Mean nearest-neighbour distance and shear modulus across crystals that contain germanium

Tabulated are calculated mean nearest-neighbour distance and shear modulus (PET-OMAD-S, UPET) for 12 crystals that contain germanium.

| crystal | structure | mean nearest-neighbour distance (Å) | shear modulus (GPa) |
|---|---|---|---|
| Ge2Pb2C | Cm | 2.3168 | 10 |
| GeSnS2 | P4/mmm | 2.7750 | 28 |
| ZnGeSeC | R3m | 2.1165 | 59 |
| CaPd2Ge2 | I4/mmm | 2.6408 | 29 |
| Si4Ge4SnC | Cm | 2.2258 | 45 |
| Ge9Sn | Imm2 | 2.4727 | 35 |
| Mg2Ge | P4/nmm | 2.6996 | 30 |
| Pt8Si3Ge | P2/m | 2.4555 | 54 |
| Zn4Si2GeSnN8 | P1 | 1.8549 | 91 |
| HgGeAsN | P3m1 | 2.0973 | 29 |
| Si3GeC2 | Imm2 | 1.9835 | 107 |
| HfSiGeN4 | Cc | 1.7971 | 78 |

A larger mean nearest-neighbour distance tends to go with a lower shear modulus. Mg2Ge and Ge2Pb2C run against this trend. The mean nearest-neighbour distance of Mg2Ge is larger (2.6996 Å against 2.3168 Å), but its shear modulus is higher (30 GPa against 10 GPa). A further exception is Pt8Si3Ge: its mean nearest-neighbour distance is larger than that of HgGeAsN (2.4555 Å vs. 2.0973 Å), yet its shear modulus is higher (54 GPa vs. 29 GPa). Among these crystals, Si3GeC2 shows the highest shear modulus and Ge2Pb2C the lowest, with 107 GPa and 10 GPa. Crystals that contain silicon (5 in total) average 75 GPa in shear modulus, the others 31 GPa.